Calculated effective electron mass and minimum direct gap of crystals that contain zirconium

Below are the effective electron mass and minimum direct gap of 9 crystals that contain zirconium. All values come from r2SCAN calculations run in VASP.

| crystal | electron mass (mₑ) | minimum direct gap (eV) |
|---|---|---|
| ZrIn2PbO6 (R32) | 0.9 | 2.526 |
| PbZrO3 (Amm2) | 0.4 | 3.360 |
| Sr3ZrTi2O9 (P4/mmm) | 0.7 | 2.537 |
| ZrSi2GeO8 (P3) | 0.6 | 5.304 |
| ZrHf2O6 (I4/mmm) | 1.0 | 4.156 |
| Ca3ZrHfO7 (I4mm) | 0.6 | 4.112 |
| ZrGeSn2Se4S4 (C2) | 0.8 | 1.715 |
| Lu2Zr2O7 (Fd-3m) | 0.6 | 2.884 |
| Zr3Si3N8 (P-6) | 0.5 | 2.556 |

The effective electron mass does not follow the minimum direct gap in any obvious way here. A good pair to compare is ZrHf2O6 and Ca3ZrHfO7. Their minimum direct gaps are close, at 4.156 eV and 4.112 eV, while their effective electron masses are well apart, at 1.0 mₑ and 0.6 mₑ. For the effective electron mass, the range runs from 0.4 mₑ for PbZrO3 up to 1.0 mₑ for ZrHf2O6.